# Films with (100) faces that contain oxygen compared by work function and maximum atomic spin moment

The table lists work function and maximum atomic spin moment for 12 films with (100) faces that contain oxygen, calculated with PBE in SIESTA.

| crystal | crystal structure | film | work function (eV) | max. spin moment of an atom (μB) |
|---|---|---|---|---|
| V2SeO3(100) | – | 9 Å, Se at the surface | 5.347 | 1.46 |
| TiNbO4(100) | P-42_1m | 4.8 Å | 4.290 | 0.38 |
| VMnO4(100) | – | 10 Å, O at the surface | 6.428 | 3.52 |
| CrMoO4(100) | Cmmm | 9.7 Å | 5.391 | 2.69 |
| TiVO4(100) | Pmn2_1 | 8.7 Å | 4.313 | 1.10 |
| V3Mn3S2O10(100) | – | 10 Å, S at the surface | 5.837 | 3.53 |
| LiLaVO4(100) | P4/nmm | 3.8 Å | 2.544 | 0.90 |
| GaCoAgO3(100) | Pmn2_1 | 8.0 Å | 4.835 | 2.73 |
| MoO2(100) | P4_2/mnm | 4.7 Å | 4.231 | 1.18 |
| CoSbO4(100) | I-4m2 | 7.8 Å | 5.444 | 1.76 |
| V3Mn3Se2O10(100) | – | 10 Å, Se at the surface | 5.428 | 3.55 |
| VO2(100) | P4_2/mnm | 6.9 Å | 5.730 | 1.45 |

The maximum atomic spin moment and the work function tend to rise together: a larger maximum atomic spin moment usually comes with a larger work function. GaCoAgO3(100) and VO2(100) go against this. The maximum atomic spin moment is 2.73 μB for GaCoAgO3(100) and 1.45 μB for VO2(100), while the work function is 4.835 eV for GaCoAgO3(100) and 5.730 eV for VO2(100), so GaCoAgO3(100) has the smaller work function despite its larger maximum atomic spin moment. V3Mn3Se2O10(100) and VMnO4(100) also go against the tendency. The maximum atomic spin moment of V3Mn3Se2O10(100) is larger, at 3.55 μB compared with 3.52 μB for VMnO4(100), but its work function is smaller, with 5.428 eV against 6.428 eV. A mean maximum atomic spin moment of 3.53 μB holds for the 3 crystals that contain manganese, compared with 1.52 μB for the others.